Calculated shear modulus, density and bulk modulus of crystals of space group Amm2

Listed: 11 crystals of space group Amm2, with their shear modulus, density and bulk modulus from MACE-MPA-0 calculations in MACE.

```
crystal       shear modulus (GPa)  density (g/cm³)  bulk modulus (GPa)
Fe3CoNi2B6                  135.6              7.2              243.61
Zn3CuO4                      29.8              5.4              119.07
MgHgO2                       32.5              8.0               87.17
Zr2HfTiSi8                  100.8              5.5              143.01
AlGa3Sb2P2                   32.5              4.5               63.02
RuW3Mo2                      96.4             15.1              287.27
HfWSi4                       52.8              8.7              140.66
Zr3Ta5N8                    151.4             12.0              311.48
Mn2Cu4PtSnS8                 17.1              5.0               69.22
Li8SiSnO8                    46.7              3.0               82.53
Eu2Al5GaPt2                  37.7              7.4               76.84
```

Density and bulk modulus mostly rise together: a higher density usually means a higher bulk modulus. MgHgO2 and Zr2HfTiSi8 go against this. MgHgO2 has the higher density (8.0 g/cm³ against 5.5 g/cm³), yet its bulk modulus is lower: 87.17 GPa against 143.01 GPa. Density: maximum 15.1 g/cm³ (RuW3Mo2), minimum 3.0 g/cm³ (Li8SiSnO8).